## Computed distance to the site's neighbours and change in volume per atom of point defects in crystals that contain antimony

We computed distance to the site's neighbours and change in volume per atom with PBEsol in VASP for 18 point defects in crystals that contain antimony, and the table gives the results.

```
crystal     crystal structure                                                              defect  mean distance to neighbours (Å)  change in volume (%)
Sr2GaSbO6              P4/mbm                                          Pb-doped, cell of 40 atoms                             2.14                 4.952
AgSbO3                  Fd-3m                                          Mn-doped, cell of 40 atoms                             2.39                −0.111
Al4GaSb3P2                R3m                                          As-doped, cell of 30 atoms                             2.53                 0.721
Al3Sb2As                 P3m1                                          Se-doped, cell of 36 atoms                             2.56                −0.872
TaRuSb           half-Heusler                                          Ir-doped, cell of 24 atoms                             2.68                 0.335
Mg3SbAs                  Pmm2                                                            12.5% Ge                             2.68                −1.388
Al2SbAs                   R3m                                          Cd-doped, cell of 28 atoms                             2.69                 0.617
NbSbTe4                  P2/m                                          Re-doped, cell of 24 atoms                             2.71                −1.490
LiSbS2                   C2/c                     25% Sn, +0.5% biaxial strain in the (100) plane                             2.71                −0.476
RbMnSb                 P4/nmm  V-doped, −1.5% biaxial strain in the (001) plane, cell of 24 atoms                             2.71                −0.148
AlGa2Sb2As             Cmc2_1                                                            12.5% Te                             2.73                 0.847
In4SbAs3                  R3m                                                              25% Cd                             2.75                −1.696
Ti3Sb                   Pm-3n                                                            12.5% Ga                             2.82                −0.978
Ga2InSb2As               P3m1                                          Pb-doped, cell of 24 atoms                             2.85                 3.143
SrMg2Sb2                P-3m1                                          Cd-doped, cell of 30 atoms                             2.89                −0.058
Al4Sb3As                I-42m                                                            12.5% Pb                             2.90                 4.280
Ag3Sb                    Pmm2                                                            16.7% Zn                             2.97                −0.137
NaMgSb                 P4/nmm                                          Cu-doped, cell of 24 atoms                             3.15                −3.108
```

In this table, the change in volume per atom and the distance to the site's neighbours show no clear relation to each other. A mean distance to the site's neighbours of 2.91 Å holds for the 3 crystals that contain magnesium, while the rest average 2.68 Å.